The table below lists the density and mean nearest-neighbour distance of 8 crystals that contain germanium, all of which were calculated with TPSS in VASP.

| crystal | structure | density (g/cm³) | mean nearest-neighbour distance (Å) |
|---|---|---|---|
| Si4GeSn2C | Cm | 4.260 | 2.2135 |
| Si7Ge | P-43m | 2.710 | 2.3696 |
| Si2Ge | C2/m | 3.351 | 2.3750 |
| SiGe3 | R3m | 4.488 | 2.4371 |
| Pt4Si3Ge | P2_1/m | 12.601 | 2.4487 |
| Ru2SiGe3 | P3m1 | 7.396 | 2.4615 |
| Pd2SiGe | Pmc2_1 | 8.441 | 2.4784 |
| IrGe | Pnma | 14.041 | 2.5022 |

The mean nearest-neighbour distance spans a range from 2.2135 Å for Si4GeSn2C up to 2.5022 Å for IrGe. The density and the mean nearest-neighbour distance broadly rise together: crystals whose density is higher usually also have a larger mean nearest-neighbour distance. An exception to the trend appears when Si4GeSn2C is compared with Si7Ge. The density of Si4GeSn2C, 4.260 g/cm³, is higher than that of Si7Ge, 2.710 g/cm³, and still its mean nearest-neighbour distance is smaller, 2.2135 Å against 2.3696 Å.